### Density, volume per atom and effective hole mass for crystals that contain indium

Using GPAW 26.7.0 with PBE+D3(BJ), we calculated the density, volume per atom and effective hole mass of 15 crystals that contain indium, and the results are collected in the table. Only the formula is needed for the mean atomic mass, so it is not a result of the calculations.

```
crystal         structure  density (g/cm³)  volume per atom (Å³)  hole mass (mₑ)  mean atomic mass (u)
GaInTeSe              R3m            5.509                  29.5           0.129                    98
InSe                  R3m            5.544                  29.0           0.110                    97
InSe             P6_3/mmc            5.504                  29.2           0.129                    97
In2PI                 R3m            4.804                  33.5           0.498                    97
AlGa2In5Te3Se5         Pm            5.320                  29.6           0.128                    95
In8Se5S3             P3m1            5.257                  27.8           0.157                    88
AlInTeSe               Pm            4.910                  29.5           0.205                    87
GaInSe2                Pm            5.279                  26.9           0.151                    86
GaInSe2             P-3m1            5.296                  26.8           0.146                    86
In2SeS              P-6m2            5.114                  27.5           0.176                    85
Ga3InSe4               P1            5.581                  23.8           0.254                    80
In2NCl             Pmn2_1            4.827                  24.0           0.621                    70
Al2In2Se3S           P3m1            4.458                  25.7           0.339                    69
Al3GaIn4Se4S4          Pm            4.336                  25.2           0.329                    66
AlInO3           P6_3/mmc            5.698                  11.1           1.480                    38
```

Values of effective hole mass range from 0.110 mₑ for InSe (R3m) up to 1.480 mₑ for AlInO3. In general, a higher mean atomic mass goes with a smaller effective hole mass in this table. Consider In2PI and GaInSe2 (Pm). Although the mean atomic mass of In2PI is higher (97 u against 86 u), its effective hole mass is larger: 0.498 mₑ against 0.151 mₑ.